**Calculated maximum gap near the Fermi level and defect formation energy of point defects in crystals that contain silicon**

We calculated the maximum gap near the Fermi level and defect formation energy for 15 point defects in crystals that contain silicon with PBEsol in ABINIT. The results are given in the table.

```
crystal    crystal structure                                                                                       defect  max. gap near the Fermi level (eV)  defect formation energy (eV)
SnSiO4                    P2                                                            Li interstitial, cell of 37 atoms                                 2.0                         -2.42
SiGeSn2O8               Immm                                                          Si-on-Sn antisite, cell of 24 atoms                                 1.2                         -2.25
Si3Ge                    R3m                                            Si-on-Ge antisite (site 1 of 2), cell of 32 atoms                                 0.4                          0.03
ZrSiC2                  P3m1                                            Si-on-Zr antisite (site 3 of 3), cell of 36 atoms                                 0.3                          0.03
TiSiC2                  P3m1  Ti-on-Si antisite (site 2 of 2), −1.5% biaxial strain in the (0001) plane, cell of 32 atoms                                 1.0                          0.68
SiO2                  P3_221                                                            Li interstitial, cell of 28 atoms                                 5.5                          1.35
ZrHfSi2O8              I-4m2                                            Zr-on-Si antisite (site 2 of 2), cell of 36 atoms                                 4.6                          1.67
Si3Ge3N8                  P3                                                             H interstitial, cell of 29 atoms                                 2.6                          2.21
Hf3Si3N8                  R3                                                          Si-on-Hf antisite, cell of 28 atoms                                 2.4                          2.31
Si7Sn                  I-42m                                                                 Sn vacancy, cell of 31 atoms                                 0.7                          2.78
SiC                     P3m1                                                    C vacancy (site 4 of 5), cell of 39 atoms                                 0.5                          3.32
Si3GeO8                 Cmmm                                            Ge-on-Si antisite (site 1 of 2), cell of 24 atoms                                 3.7                          3.35
Si3PbC4                 Pmm2                                                            Cu interstitial, cell of 33 atoms                                 0.9                          4.22
Si3N4                  I-43d                                                                  N vacancy, cell of 27 atoms                                 1.8                          5.46
MgSiO3                  C2/m                                          O vacancy (next to 1 Mg and 2 Si), cell of 29 atoms                                 2.4                          6.57
```

Of all entries, the O vacancy in MgSiO3 had the highest defect formation energy (6.57 eV) and the Li interstitial in SnSiO4 the lowest defect formation energy (-2.42 eV). Comparing the columns for defect formation energy and maximum gap near the Fermi level revealed no clear tendency in either direction. We split the table into the 3 crystals that contain tin and the others. The mean defect formation energy was -0.63 eV for the first group and 2.60 eV for the second.

All defects were taken as neutral. Their energies referred to atoms exchanged with the pure elements.